Table of density, band gap and maximum zone-centre phonon frequency without LO shift: crystals of space group P-4m2

This table holds density, band gap and maximum zone-centre phonon frequency without LO shift of 17 crystals of space group P-4m2. Each value is a rev-vdW-DF2 result from CP2K 2026.2.

| crystal | density (g/cm³) | band gap (eV) | max. phonon at Γ, no LO shift (cm⁻¹) |
|---|---|---|---|
| PbC3 | 8.3 | 0.0 | 853 |
| SiGe7 | 4.7 | 0.0 | 369 |
| Al2Ga2SbAs3 | 4.4 | 0.5 | 361 |
| LiInTe2 | 4.7 | 0.7 | 339 |
| CdZnS2 | 4.4 | 1.2 | 297 |
| Ga3AuAs2Se2 | 6.0 | 0.0 | 275 |
| Ga3CuAs2Se2 | 5.2 | 0.0 | 267 |
| AlInBi2 | 6.3 | 0.0 | 265 |
| Zn2TeS | 4.9 | 0.7 | 258 |
| Cd2SeS | 5.0 | 0.6 | 241 |
| Zn2TeSe | 5.3 | 0.7 | 196 |
| ZnCdSe2 | 5.3 | 0.6 | 182 |
| InCuTe2 | 5.7 | 0.0 | 171 |
| AgInTe2 | 5.7 | 0.0 | 166 |
| Cd2TeSe | 5.5 | 0.3 | 163 |
| Hg2TeSe | 7.5 | 0.0 | 142 |
| Pb2TeSe | 5.7 | 0.2 | 116 |

Down the group the density climbs without a break: Zn2TeSe 5.3 g/cm³, Cd2TeSe 5.5 g/cm³, Hg2TeSe 7.5 g/cm³. The table shows a tendency: a larger band gap goes mostly with a lower density. Cd2TeSe and SiGe7 go against this. Cd2TeSe has the larger band gap (0.3 eV against 0.0 eV), yet its density is higher: 5.5 g/cm³ against 4.7 g/cm³. Of the crystals listed, 3 contain sulfur. For them the density averages 4.8 g/cm³. The remaining crystals average 5.7 g/cm³.